### Computed lattice parameter a, minimum direct gap and formation energy for crystals of space group P-4m2 that contain phosphorus

Calculated with PBE in the unnamed plane-wave code, the lattice parameter a, minimum direct gap and formation energy of 7 crystals of space group P-4m2 that contain phosphorus are collected in the table below. The column of mean atomic mass needs no calculation, since it follows from the formula.

```
crystal     a (Å)  minimum direct gap (eV)  formation energy (eV/atom)  mean atomic mass (u)
GaInAsP    4.1268                     0.19                      -0.284                    73
AlGa3P4    3.8972                     1.69                      -0.481                    45
B2PN       2.9069                     0.48                      -0.272                    17
AlInAsP    4.1227                     0.85                      -0.377                    62
Al2GaInP4  3.9697                     1.65                      -0.472                    45
AlInP2     4.0448                     1.57                      -0.425                    51
Ga2PN      3.5664                     0.42                      -0.206                    46
```

The lattice parameter a ranges from 2.9069 Å for B2PN to 4.1268 Å for GaInAsP. Where the lattice parameter a is larger, the mean atomic mass is usually higher too.

Compare Al2GaInP4 and Ga2PN. Although the lattice parameter a of Al2GaInP4 is larger (3.9697 Å against 3.5664 Å), its mean atomic mass (45 u) is lower than the 46 u of Ga2PN. Averaged over the 4 crystals that contain indium, the lattice parameter a comes to 4.0660 Å. For the others the mean is 3.4568 Å.